The gap between filled and empty levels and maximum atomic spin moment of point defects in crystals that contain oxygen

We calculated the gap between filled and empty levels and maximum atomic spin moment for 8 point defects in crystals that contain oxygen with PBEsol0 in VASP, and the results are listed below. The crystal structures themselves come from an earlier relaxation with r2SCAN, a separate method.

```
crystal    crystal structure                        defect  gap between filled and empty levels (eV)  max. spin moment of an atom (μB)
GeSnO4                  Cmmm  Ge vacancy, cell of 23 atoms                                      0.00                               0.5
NaHO                  P2_1/m   H vacancy, cell of 23 atoms                                      3.59                               0.7
Mg4ZnO5                 R-3m  Zn vacancy, cell of 39 atoms                                      0.00                               0.3
AlGaO3                   R32                       16.7% F                                      0.00                               0.4
Al3GaO6                   R3                      8.33% Sn                                      1.69                               0.4
CoH4Cl2O2               C2/m    Fe-doped, cell of 36 atoms                                      3.91                               3.7
ScAl2BiO6                 R3    Sn-doped, cell of 40 atoms                                      2.04                               0.4
Ta3VO10                   Pm                         10% N                                      2.06                               0.6
```

The largest maximum atomic spin moment belongs to Fe-doped CoH4Cl2O2 (3.7 μB), and the smallest to the Zn vacancy in Mg4ZnO5 (0.3 μB). As a general tendency, the gap between filled and empty levels is larger where the maximum atomic spin moment is larger. Here is one case that does not fit: the maximum atomic spin moment is 0.5 μB for the Ge vacancy in GeSnO4 and 0.4 μB for Al3GaO6 with 8.33% Sn, while the gap between filled and empty levels is 0.00 eV for the Ge vacancy in GeSnO4 and 1.69 eV for Al3GaO6 with 8.33% Sn, so the Ge vacancy in GeSnO4 has the smaller gap between filled and empty levels of the two.